Films with (001) faces compared by surface energy, mean nearest-neighbour distance and density of states near the Fermi level

The values in the following table, the surface energy, mean nearest-neighbour distance and density of states near the Fermi level of 15 films with (001) faces, were obtained from PBEsol calculations in VASP 6.6.1.

```
crystal       crystal structure    film  surface energy (J/m²)  mean nearest-neighbour distance (Å)  DOS within 0.2 eV of the Fermi level (states/eV per atom)
FeB4(001)                  Pnnm   4.5 Å                  2.980                                 1.72                                                       0.44
CoB(001)                   Pnma   5.8 Å                  3.553                                 1.88                                                       0.87
Mo2C(001)                  Pbcn  10.4 Å                  3.573                                 2.07                                                       0.72
Ni2SiGe(001)               P2_1   9.2 Å                  0.997                                 2.29                                                       0.31
ZrC(001)              rock salt  11.7 Å                  1.819                                 2.29                                                       0.18
InN(001)              rock salt  11.6 Å                  0.926                                 2.31                                                       0.16
Ni(001)                     fcc  12.1 Å                  2.624                                 2.42                                                       1.69
FeTe2(001)                 Pnnm   9.6 Å                  1.108                                 2.45                                                       0.61
NbIrSi(001)                Pnma  14.5 Å                  3.147                                 2.48                                                       0.65
CuAg(001)                  C2/m   4.3 Å                  1.297                                 2.56                                                       0.33
NbGe2(001)               I4/mmm  17.0 Å                  1.358                                 2.69                                                       0.32
SbTe2I(001)                Pmma  17.0 Å                  0.182                                 2.90                                                       0.25
Cd(001)                  I4/mmm  13.0 Å                  0.912                                 2.93                                                       0.38
GaIn2(001)               I4/mmm   6.3 Å                  0.486                                 3.06                                                       0.58
CaBi2(001)                 Cmcm  11.3 Å                  0.644                                 3.20                                                       0.61
```

Among these crystals, FeB4(001) has the smallest mean nearest-neighbour distance, 1.72 Å, and CaBi2(001) the largest, 3.20 Å. The surface energy and the mean nearest-neighbour distance largely run against each other: a higher surface energy usually comes with a smaller mean nearest-neighbour distance. Not every pair fits, however. Compared with Ni2SiGe(001), NbIrSi(001) has the higher surface energy, 3.147 J/m² against 0.997 J/m², and still its mean nearest-neighbour distance of 2.48 Å is larger than the 2.29 Å of Ni2SiGe(001). Although the surface energy of InN(001) (0.926 J/m²) is close to that of Cd(001) (0.912 J/m²), their mean nearest-neighbour distances differ clearly: 2.31 Å against 2.93 Å.